### Formation energy and maximum zone-centre phonon frequency without LO shift for a set of crystals of space group Pmmm

The table below gives the formation energy and maximum zone-centre phonon frequency without LO shift of 8 crystals of space group Pmmm, calculated with PET-OMat-S in UPET 0.3.1.

| crystal | formation energy (eV/atom) | max. phonon at Γ, no LO shift (cm⁻¹) |
|---|---|---|
| NaZnHCl2 | -1.036 | 1471 |
| NbCr3C4 | 0.042 | 708 |
| TiAlCoPt | -0.696 | 355 |
| Al3GaCu2 | -0.018 | 338 |
| Ta2AlAg | 0.035 | 296 |
| Co3Pd | 0.047 | 243 |
| Co2NiPt | -0.046 | 238 |
| CsNaCd8Bi6 | -0.059 | 114 |

I see no clear relation between the maximum zone-centre phonon frequency without LO shift and the formation energy in this table.